The minimum optical phonon frequency and mean nearest-neighbour distance of 9 crystals that contain carbon follow, all computed in SIESTA 5.4.2 with PBEsol.

| crystal | structure | min. optical phonon at Γ (cm⁻¹) | mean nearest-neighbour distance (Å) |
|---|---|---|---|
| Sr2Y2P2C | P-6m2 | 58.0 | 2.73 |
| Ge4C | I-4m2 | 50.8 | 2.26 |
| Nb2CN | P-3m1 | 174.1 | 2.21 |
| Ge3C | P-4m2 | 109.6 | 2.18 |
| WC | P6_3mc | 22.9 | 2.00 |
| TaSiC2 | P-4m2 | 186.5 | 1.97 |
| SnC | Pnnm | 83.1 | 1.88 |
| SiC | Pmma | 276.8 | 1.76 |
| NiCO3 | R-3c | 217.5 | 1.45 |

Of all entries, Sr2Y2P2C has the largest mean nearest-neighbour distance, 2.73 Å, and NiCO3 the smallest, 1.45 Å. As a rule, where the minimum optical phonon frequency is higher, the mean nearest-neighbour distance is smaller.

Not every pair follows the rule. The minimum optical phonon frequency of Sr2Y2P2C is higher than that of WC, 58.0 cm⁻¹ against 22.9 cm⁻¹, yet its mean nearest-neighbour distance, 2.73 Å, is larger than that of WC, 2.00 Å. Another case: Nb2CN shows a higher minimum optical phonon frequency than SnC does (174.1 cm⁻¹ and 83.1 cm⁻¹), and still its mean nearest-neighbour distance, at 2.21 Å, is larger than the 1.88 Å of SnC.